Overview of maximum atomic spin moment and gap between filled and empty levels in point defects in crystals that contain silicon

The table below lists the maximum atomic spin moment and gap between filled and empty levels of 10 point defects in crystals that contain silicon, all calculated with PBE in GPAW 26.7.0. The geometries going into these calculations come from a prior relaxation with r2SCAN.

| crystal | crystal structure | defect | max. spin moment of an atom (μB) | gap between filled and empty levels (eV) |
|---|---|---|---|---|
| Si3Ge3N8 | R3 | Ga-doped, cell of 28 atoms | 0.06 | 0.00 |
| SiC | zinc blende | Si vacancy, cell of 31 atoms | 0.14 | 0.00 |
| SiGeO4 | C2 | 12.5% Al | 0.15 | 0.04 |
| Si4SnC5 | P3m1 | Bi-doped, cell of 40 atoms | 0.15 | 0.00 |
| Si2GeN4 | Pm | Sb-doped, cell of 28 atoms | 0.17 | 0.25 |
| Si5SnC6 | C2 | C interstitial, cell of 37 atoms | 0.26 | 0.00 |
| Mg4SiSnO8 | F-43m | 12.5% P | 0.26 | 0.00 |
| SiO2 | C2 | 12.5% N | 0.29 | 0.60 |
| Si2GeO6 | C2 | Ge vacancy, cell of 35 atoms | 0.55 | 0.24 |
| Hf2SiGeO8 | I-4 | Ta-doped, cell of 24 atoms | 0.71 | 0.75 |

Looking at gap between filled and empty levels and maximum atomic spin moment side by side, most crystals with a larger gap between filled and empty levels also show a larger maximum atomic spin moment. The trend does not hold for SiGeO4 with 12.5% Al and the C interstitial in Si5SnC6. SiGeO4 with 12.5% Al has a larger gap between filled and empty levels than the C interstitial in Si5SnC6 (0.04 eV and 0.00 eV). Its maximum atomic spin moment of 0.15 μB is still smaller than the 0.26 μB of the C interstitial in Si5SnC6. Averaged over the 5 crystals that contain oxygen, the maximum atomic spin moment is 0.39 μB. For the remaining crystals it is 0.16 μB.